**Crystals that contain oxygen: computed effective electron mass, mean nearest-neighbour distance and band gap**

The table below lists the effective electron mass, mean nearest-neighbour distance and band gap of 9 crystals that contain oxygen, calculated with PBE in VASP.

| crystal | electron mass (mₑ) | mean nearest-neighbour distance (Å) | band gap (eV) |
|---|---|---|---|
| Co2PbAs2H2O10 (C2/m) | 1.1 | 1.6261 | 0.381 |
| Ta2O5 (C2/m) | 0.8 | 1.8885 | 3.178 |
| HfSn2Pb3O9 (Cmmm) | 0.4 | 2.2022 | 2.317 |
| Mg4SiSnO8 (P2/m) | 0.3 | 1.9559 | 3.375 |
| Li2MgSb2O7 (I4/mmm) | 0.3 | 2.0358 | 0.868 |
| ZrHfCd2O6 (I4/m) | 0.3 | 2.1433 | 1.181 |
| HfGe3O8 (C2/m) | 0.3 | 1.9334 | 1.684 |
| BaSrIn2O5 (Cm) | 0.3 | 2.2139 | 0.950 |
| MgZn2O3 (Imm2) | 0.2 | 1.9906 | 1.420 |

The values of mean nearest-neighbour distance show no clear dependence on band gap here. The largest band gap in the table is found for Mg4SiSnO8 (3.375 eV), and the smallest band gap for Co2PbAs2H2O10 (0.381 eV).